# Computed product of resistivity and mean free path, density of states near the Fermi level and c-axis phonon-limited resistivity at 300 K for a set of crystals of space group P-3m1

The table lists the product of resistivity and mean free path, density of states near the Fermi level and c-axis phonon-limited resistivity at 300 K of 11 crystals of space group P-3m1, calculated with PBEsol in the unnamed plane-wave code.

| crystal | resistivity × mean free path (×10⁻¹⁶ Ω m²) | DOS within 0.2 eV of the Fermi level (states/eV per atom) | c-axis phonon-limited resistivity at 300 K (μΩ cm) |
|---|---|---|---|
| ZrHf2C3 | 28.7 | 0.144 | 15 |
| Hf2CN | 13.8 | 0.292 | 16 |
| HfTi2C2N | 12.9 | 0.237 | 16 |
| Ti2TaC3 | 12.1 | 0.256 | 14 |
| TaNbC2 | 10.9 | 0.457 | 22 |
| NiAuSn2 | 10.3 | 0.441 | 19 |
| Ag2AuSb | 10.1 | 0.326 | 17 |
| AgAu3 | 8.9 | 0.283 | 4 |
| Al3CoNi2 | 7.9 | 0.643 | 9 |
| Al3Ag | 7.4 | 0.331 | 5 |
| W2Mo | 7.3 | 0.499 | 5 |

The highest density of states near the Fermi level in the table is found for Al3CoNi2 (0.643 states/eV per atom), the lowest for ZrHf2C3 (0.144 states/eV per atom). A tendency is seen for the density of states near the Fermi level to be lower where the product of resistivity and mean free path is larger. Against this tendency, the density of states near the Fermi level of TaNbC2 (0.457 states/eV per atom) is higher than that of AgAu3 (0.283 states/eV per atom), even though the product of resistivity and mean free path of TaNbC2 (10.9 ×10⁻¹⁶ Ω m²) is larger than that of AgAu3 (8.9 ×10⁻¹⁶ Ω m²). An additional exception is observed when Hf2CN is compared with Ti2TaC3. The product of resistivity and mean free path of Hf2CN is larger (13.8 ×10⁻¹⁶ Ω m² against 12.1 ×10⁻¹⁶ Ω m²), whereas its density of states near the Fermi level (0.292 states/eV per atom) is higher than that of Ti2TaC3 (0.256 states/eV per atom). When the table is divided into the 3 crystals that contain hafnium and the rest, mean values of the density of states near the Fermi level of 0.224 states/eV per atom and 0.405 states/eV per atom are found.